# Maximum shift of a host atom and defect formation energy of copper interstitials: calculated values

Below are calculated values of maximum shift of a host atom and defect formation energy for 13 copper interstitials. All calculations used PBEsol in Quantum ESPRESSO.

| crystal | crystal structure | defect | max. shift of a host atom (Å) | defect formation energy (eV) |
|---|---|---|---|---|
| KCuO | I4/mmm | Cu interstitial, cell of 37 atoms | 0.062 | 2.1 |
| Zn2SeS | P-4m2 | Cu interstitial, cell of 33 atoms | 0.116 | 2.8 |
| Ba3HfTi2O9 | Cmm2 | Cu interstitial, cell of 31 atoms | 0.488 | 4.9 |
| BaS | rock salt | Cu interstitial, cell of 33 atoms | 0.306 | 1.8 |
| Si5C | I-4m2 | Cu interstitial, cell of 31 atoms | 1.766 | 0.6 |
| ZrCdN2 | R-3m | Cu interstitial, cell of 29 atoms | 0.480 | 3.3 |
| Si4GeC3 | Pmm2 | Cu interstitial, cell of 33 atoms | 0.469 | 2.6 |
| InAs | zinc blende | Cu interstitial, cell of 33 atoms | 0.046 | 1.5 |
| WO3 | P4/nmm | Cu interstitial, cell of 33 atoms | 0.060 | 1.5 |
| Cs2SiF6 | Fm-3m | Cu interstitial, cell of 37 atoms | 0.009 | 4.1 |
| Ba2HfO4 | I4/mmm | Cu interstitial, cell of 36 atoms | 0.551 | 4.6 |
| HfTiO4 | Pmc2_1 | Cu interstitial, cell of 25 atoms | 0.306 | 2.3 |
| Cu | fcc | Cu interstitial, cell of 28 atoms | 0.334 | 5.1 |

The maximum shift of a host atom ranges from 0.009 Å for the Cu interstitial in Cs2SiF6 to 1.766 Å for the Cu interstitial in Si5C. For these crystals, the maximum shift of a host atom is not a useful indicator of the defect formation energy. For the 3 crystals that contain silicon, the mean maximum shift of a host atom is 0.748 Å, compared with 0.275 Å for the others.